**Crystals that contain oxygen, band gaps from calculation**

Listed are 6 crystals that contain oxygen with their band gaps, as calculated with revPBE in FLEUR MaX-R8.1. Structures had previously been relaxed with LDA. Mean atomic masses derive from the formulas, not from the calculations.

\begin{tabular}{lrrr}
\hline
crystal & structure & mean atomic mass (u) & band gap (eV) \\
\hline
SiO2 & P3\_221 & 20.03 & 6.19 \\
Mg2ZnO3 & P-3m1 & 27.00 & 3.46 \\
ZrGeO4 & I-4m2 & 37.98 & 3.41 \\
ZrO2 & I4\_1/amd & 41.07 & 4.04 \\
HfTiO4 & I4\_1/a & 48.39 & 3.33 \\
HfTiO4 & P2\_1/c & 48.39 & 2.31 \\
\hline
\end{tabular}

Among these crystals the band gap is largest for SiO2 (6.19 eV) and smallest for HfTiO4 (P2_1/c) (2.31 eV). A larger band gap tends to go with a lower mean atomic mass. Although the band gap of ZrO2 is larger than that of Mg2ZnO3 (4.04 eV against 3.46 eV), its mean atomic mass is higher (41.07 u against 27.00 u).